Using PW91 in Quantum ESPRESSO, we calculated the mean nearest-neighbour distance and lattice parameter c of 10 crystals of the NiAs type, which the table below summarizes.

| crystal | mean nearest-neighbour distance (Å) | c (Å) |
|---|---|---|
| NbCu | 2.489 | 4.7353 |
| AlCu | 2.481 | 4.8594 |
| CuSn | 2.634 | 5.0689 |
| NbP | 2.542 | 6.3475 |
| NbS | 2.548 | 6.7039 |
| CuBi | 2.726 | 5.1850 |
| NbN | 2.215 | 5.5691 |
| NbC | 2.242 | 5.3480 |
| SiC | 2.041 | 4.7564 |
| BAs | 2.333 | 5.4730 |

The largest mean nearest-neighbour distance in the set belongs to CuBi, at 2.726 Å, while SiC has the smallest mean nearest-neighbour distance, at 2.041 Å. No systematic trend connects the mean nearest-neighbour distance with the lattice parameter c in the table.